These 20 crystals of three elements are listed with their bulk modulus and transverse speed of sound, which we calculated with MACE-MPA-0 in MACE 0.3.16.

\begin{tabular}{lrr}
\hline
crystal & bulk modulus (GPa) & transverse speed of sound (km/s) \\
\hline
CoMoSi4 (P4/mmm) & 237 & 4.13 \\
ZrPtGe2 (Pmma) & 124 & 2.17 \\
Zn2GeO3 (C2) & 102 & 2.50 \\
IrWO4 (P2\_1/c) & 234 & 2.60 \\
In3Au3Sb2 (Pmm2) & 52 & 0.93 \\
Zn3Sb2O8 (C2/c) & 35 & 2.04 \\
In2Ni3Pd (P-6m2) & 99 & 2.21 \\
ScPO4 (Cmmm) & 207 & 5.58 \\
CoCuTe4 (P2\_1/c) & 64 & 2.24 \\
Ga4Sb3P (P-43m) & 53 & 2.34 \\
MgCuO2 (R3m) & 119 & 2.73 \\
In4SiPb (R3m) & 31 & 0.84 \\
Ni3Cu3Sn2 (Pmm2) & 133 & 2.26 \\
GaIn2Te3 (C2/m) & 37 & 1.63 \\
ZrNbN (P3m1) & 175 & 2.88 \\
ScSbO4 (Cmmm) & 161 & 4.02 \\
CoCu2Pt (Pmmm) & 168 & 2.21 \\
CaSiO3 (cubic perovskite) & 225 & 6.42 \\
Nb3AlC2 (P6\_3/mmc) & 218 & 4.18 \\
Zn2TeSe (P2) & 58 & 2.14 \\
\hline
\end{tabular}

- The bulk modulus spans from In4SiPb, at 31 GPa, to CoMoSi4, at 237 GPa.
- A higher transverse speed of sound usually comes with a higher bulk modulus here, with some exceptions.
- Take Ga4Sb3P and ZrPtGe2: the transverse speed of sound is higher for Ga4Sb3P (2.34 km/s against 2.17 km/s), but the bulk modulus is lower (53 GPa against 124 GPa).
- Compare CoCuTe4 and CoCu2Pt: the transverse speed of sound is almost equal (2.24 km/s against 2.21 km/s), the bulk modulus is not (64 GPa against 168 GPa).
- The mean bulk modulus is 55 GPa for the 4 crystals that contain indium and 145 GPa for all the others.